This table gives density of states near the Fermi level and formation energy for 16 crystals of space group P4/mmm. They were computed in GPAW at the r2SCAN level. Unlike the other columns, the mean atomic mass follows directly from each formula.

| crystal | DOS within 0.2 eV of the Fermi level (states/eV per atom) | mean atomic mass (u) | formation energy (eV/atom) |
|---|---|---|---|
| CaNiO2 | 0.470 | 32.7 | -2.058 |
| Ti3NbN4 | 0.409 | 36.6 | -1.717 |
| NbV3N4 | 0.766 | 37.7 | -1.078 |
| Sr2HfNbO6 | 0.230 | 54.3 | -3.333 |
| Mn2CoNi | 0.536 | 56.9 | -0.246 |
| Al3CuRu2 | 0.318 | 57.8 | -0.627 |
| Al4CoPtRh2 | 0.343 | 71.0 | -0.936 |
| HfWO4 | 0.692 | 71.1 | -2.600 |
| Al2Pt | 0.388 | 83.0 | -0.634 |
| Mg4PbBi2P2 | 0.557 | 87.1 | -0.268 |
| Al2PtRh | 0.388 | 88.0 | -1.050 |
| MnFe2NiPt2 | 0.737 | 102.6 | -0.298 |
| Cd7Sn | 0.352 | 113.2 | 0.065 |
| PbP | 0.508 | 119.1 | 0.575 |
| NiW | 0.840 | 121.3 | 0.116 |
| HfTaGe2 | 0.480 | 126.2 | -0.299 |

The highest formation energy in the table belongs to PbP, at 0.575 eV/atom, and the lowest to Sr2HfNbO6, at -3.333 eV/atom. Where the mean atomic mass is higher, the formation energy is mostly higher too. The tendency does not hold for Al2PtRh and Mn2CoNi. Although the mean atomic mass of Al2PtRh, 88.0 u, is higher than that of Mn2CoNi, 56.9 u, its formation energy of -1.050 eV/atom is lower than the -0.246 eV/atom of Mn2CoNi.